Computed transverse speed of sound and maximum zone-centre phonon frequency without LO shift, crystals that contain cadmium

Given: the transverse speed of sound and maximum zone-centre phonon frequency without LO shift of 7 crystals that contain cadmium, as calculated with SevenNet-l3i5 in SevenNet.

| crystal | structure | transverse speed of sound (km/s) | max. phonon at Γ, no LO shift (cm⁻¹) |
|---|---|---|---|
| Zr4Ti4CdAg3 | I4mm | 2.02 | 212.66 |
| CdPbP2 | P-4m2 | 1.92 | 270.12 |
| Mg2ZnCdO4 | R3m | 3.43 | 571.86 |
| CdSe | zinc blende | 1.61 | 161.52 |
| MgCdPb2Sb4 | I-4 | 1.09 | 222.66 |
| YCd4PO4 | P4/mmm | 2.19 | 429.12 |
| CdHg4Te5 | Imm2 | 1.31 | 134.73 |

As a tendency, the transverse speed of sound is higher where the maximum zone-centre phonon frequency without LO shift is higher. Compare MgCdPb2Sb4 and CdSe: MgCdPb2Sb4 has the higher maximum zone-centre phonon frequency without LO shift (222.66 cm⁻¹, 161.52 cm⁻¹), but the lower transverse speed of sound (1.09 km/s, 1.61 km/s). Of these, Mg2ZnCdO4 has the highest transverse speed of sound (3.43 km/s) and MgCdPb2Sb4 the lowest transverse speed of sound (1.09 km/s).